# Mean nearest-neighbour distance and effective hole mass of crystals that contain lead

This table reports the mean nearest-neighbour distance and effective hole mass of 12 crystals that contain lead, calculated with PBE using VASP. No calculation is involved in the mean atomic mass, which follows from the composition given by the formula.

```
crystal      structure  mean atomic mass (u)  mean nearest-neighbour distance (Å)  hole mass (mₑ)
Si2GePbO8           P3                    39                               1.6741           3.155
Sc2PbB2S7          R32                    45                               2.0458           1.415
Si9Pb              I-4                    46                               2.3968           0.200
Si2PbC3           Imm2                    50                               1.9478           0.844
La2SiPbO6         I4/m                    61                               1.9992           1.853
Mg3PbTe2Se2        R3m                    87                               2.8896           0.358
Cs2Pb2Cl5F        Amm2                    88                               2.8930           0.307
Ta2Pb4O9         P-3m1                    89                               2.1434           1.512
Pb3SeS2           Imm2                   127                               2.9883           0.154
MgPb4Te2Se3         Cm                   135                               2.9329           0.204
Pb8Te3Se3S2         Pm                   146                               2.9428           0.544
CdPb4Te4Se         R3m                   153                               3.1553           0.335
```

Of all entries, Pb3SeS2 has the smallest effective hole mass at 0.154 mₑ, whereas Si2GePbO8 reaches 3.155 mₑ, the largest effective hole mass listed. In most cases, a larger mean nearest-neighbour distance goes together with a smaller effective hole mass. Compared with Si9Pb, Pb8Te3Se3S2 has a larger mean nearest-neighbour distance (2.9428 Å vs. 2.3968 Å) and still a larger effective hole mass (0.544 mₑ vs. 0.200 mₑ), contrary to the trend. A further counterexample is given by Ta2Pb4O9 relative to Si2PbC3. Here the larger mean nearest-neighbour distance belongs to Ta2Pb4O9 (2.1434 Å vs. 1.9478 Å), and yet Ta2Pb4O9 has a larger effective hole mass, 1.512 mₑ as opposed to 0.844 mₑ. On average, crystals that contain oxygen (3 of them) show an effective hole mass of 2.173 mₑ, and the others one of 0.485 mₑ. Some of these crystals exist only on paper, and calculations of this kind cannot show whether all of them can be made.